For 6 films with (100) faces, the ionisation energy, electron affinity and minimum direct gap given below were obtained from PW91 calculations carried out in GPAW. Prior to these calculations, all structures were relaxed with PBEsol.

| crystal | crystal structure | film | ionisation energy (eV) | electron affinity (eV) | minimum direct gap (eV) |
|---|---|---|---|---|---|
| ZrTiO4(100) | Pmn2_1 | 7.8 Å | 7.4 | 3.53 | 3.874 |
| GaPO4(100) | I-4 | 7.4 Å | 8.6 | 5.38 | 3.253 |
| Ga2O3(100) | C2/m | 6.0 Å | 7.1 | 4.84 | 2.297 |
| Ga2PN(100) | Pmn2_1 | 7.0 Å | 5.6 | 3.65 | 1.978 |
| Cs2S3(100) | Cmc2_1 | 15.1 Å | 4.3 | 2.84 | 1.471 |
| Ga2InN3(100) | Cmc2_1 | 9.9 Å | 6.2 | 4.87 | 1.347 |

ZrTiO4(100) and Ga2InN3(100) mark the two ends of the minimum direct gap range, at 3.874 eV and 1.347 eV respectively. Minimum direct gap and ionisation energy are positively correlated in this set: crystals whose minimum direct gap is larger mostly have a higher ionisation energy.

This does not apply to every pair. ZrTiO4(100) has a larger minimum direct gap than GaPO4(100) (3.874 eV and 3.253 eV) and nevertheless a lower ionisation energy (7.4 eV and 8.6 eV). Averaged over the 3 crystals that contain oxygen, the minimum direct gap is 3.141 eV. For the remaining crystals the mean is 1.599 eV.